Here we consider 10 crystals of space group P-4m2 and report their maximum atomic spin moments, which were calculated at the HSE06 level with VASP. The structures used here had previously been relaxed with PBE. The column for mean atomic mass is derived from the chemical formula rather than from the calculations.

| crystal | max. spin moment of an atom (μB) | mean atomic mass (u) |
|---|---|---|
| RbScCuN2 | 0.440 | 44.4 |
| HfVO4 | 1.037 | 48.9 |
| Mn3SnN | 3.727 | 59.5 |
| Mn3IrN | 3.748 | 74.2 |
| Mn3AgN | 3.990 | 57.3 |
| Mn3IrP | 4.100 | 77.6 |
| Mn3SnO | 4.297 | 59.9 |
| MnHgS2 | 4.475 | 79.9 |
| MnHgTe2 | 4.490 | 127.7 |
| LaGdPt2Bi2 | 6.923 | 184.0 |

The largest maximum atomic spin moment in the table belongs to LaGdPt2Bi2 (6.923 μB), and the smallest to RbScCuN2 (0.440 μB). Crystals with a higher mean atomic mass tend to have a larger maximum atomic spin moment as well. Among the departures from this tendency is Mn3SnN. Its mean atomic mass of 59.5 u exceeds the 57.3 u of Mn3AgN, whereas its maximum atomic spin moment (3.727 μB) is smaller than the 3.990 μB found for Mn3AgN.